In what follows, 15 crystals of space group Cc are compared by their formation energy, volume per atom and density, all calculated with PET-MAD-S 1.6 in UPET 0.3.1.

\begin{tabular}{lrrr}
\hline
crystal & formation energy (eV/atom) & volume per atom (Å³) & density (g/cm³) \\
\hline
Si3Ge2SnN8 & -0.64 & 11.988 & 4.6 \\
Li2GeSeS2 & -1.00 & 21.407 & 3.0 \\
Zn2Cd2SnTe5 & -0.44 & 33.612 & 5.5 \\
Zn2CdSe3 & -0.83 & 24.591 & 5.4 \\
AlGaS3 & -1.06 & 21.898 & 2.9 \\
Cu2GeSe3 & -0.29 & 21.584 & 5.6 \\
ZnCd2Te3 & -0.58 & 32.788 & 5.7 \\
Be3Te2S & -0.67 & 19.561 & 4.4 \\
InHgAsS3 & -0.22 & 25.368 & 5.3 \\
Ga2BP3 & -0.40 & 16.889 & 4.0 \\
ZnPdIr2B2 & -0.37 & 12.304 & 13.0 \\
In2Se3 & -0.69 & 29.459 & 5.3 \\
Cu2GeS3 & -0.44 & 18.285 & 4.5 \\
B3SbAs2 & 0.06 & 15.062 & 5.6 \\
Li2GeS3 & -1.06 & 20.334 & 2.5 \\
\hline
\end{tabular}

- Between Si3Ge2SnN8 and Zn2Cd2SnTe5 lies the full spread in volume per atom, from 11.988 Å³ to 33.612 Å³.
- Here the volume per atom and the formation energy appear to vary independently of each other.
- The 3 crystals that contain cadmium have a mean volume per atom of 30.330 Å³, the others one of 19.512 Å³.
- Although AlGaS3 and Cu2GeSe3 are almost alike in volume per atom, at 21.898 Å³ and 21.584 Å³, their formation energies of -1.06 eV/atom and -0.29 eV/atom are clearly apart.